A comparison of Young's modulus, Debye temperature and lattice parameter b across crystals of space group P1 that contain selenium

For 11 crystals of space group P1 that contain selenium, the Young's modulus, Debye temperature and lattice parameter b were calculated with PET-OMat-S+D3(BJ) using UPET 0.3.1, and the results are gathered in the following table.

```
crystal         Young's modulus (GPa)  elastic Debye temperature (K)   b (Å)
ZnCd4HgSe5S                     42.06                          181.5  8.4975
Te7Se5                          36.33                          163.2  8.4416
Zn3Cd8HgSe10S2                  44.80                          192.7  8.4145
Mg3ZnTeSe3                      41.56                          221.9  8.0779
Mg5Zn3Te2Se6                    44.19                          223.9  8.0376
Mg3Zn5Te2Se6                    51.49                          232.3  7.9689
Mg2Cd2HgTe2Se3                  35.18                          167.6  7.5990
In4Cu4Te3SeS4                   54.95                          221.4  7.0907
In2Cu2TeSeS2                    55.12                          224.8  7.0298
In4Cu4TeSe3S4                   56.58                          231.4  6.9639
Ga2TeSe2                        52.31                          221.3  6.8303
```

- Within this set, ZnCd4HgSe5S has the largest lattice parameter b, at 8.4975 Å, whereas Ga2TeSe2 has the smallest lattice parameter b, at 6.8303 Å.
- As a rough tendency, rather than a strict rule, the lattice parameter b is smaller for those crystals whose Young's modulus is higher.
- An exception can be seen in Zn3Cd8HgSe10S2 compared with Mg2Cd2HgTe2Se3, since Zn3Cd8HgSe10S2 has a higher Young's modulus (44.80 GPa as opposed to 35.18 GPa) but a larger lattice parameter b (8.4145 Å as opposed to 7.5990 Å).
- The comparison of In2Cu2TeSeS2 with Ga2TeSe2 gives a further exception. Here the higher Young's modulus belongs to In2Cu2TeSeS2 (55.12 GPa, against 52.31 GPa for Ga2TeSe2), while the lattice parameter b of In2Cu2TeSeS2, at 7.0298 Å, is larger than the 6.8303 Å found for Ga2TeSe2.
- Taken as a group, the 3 crystals that contain indium show a mean lattice parameter b of 7.0281 Å, compared with 7.9834 Å for the others.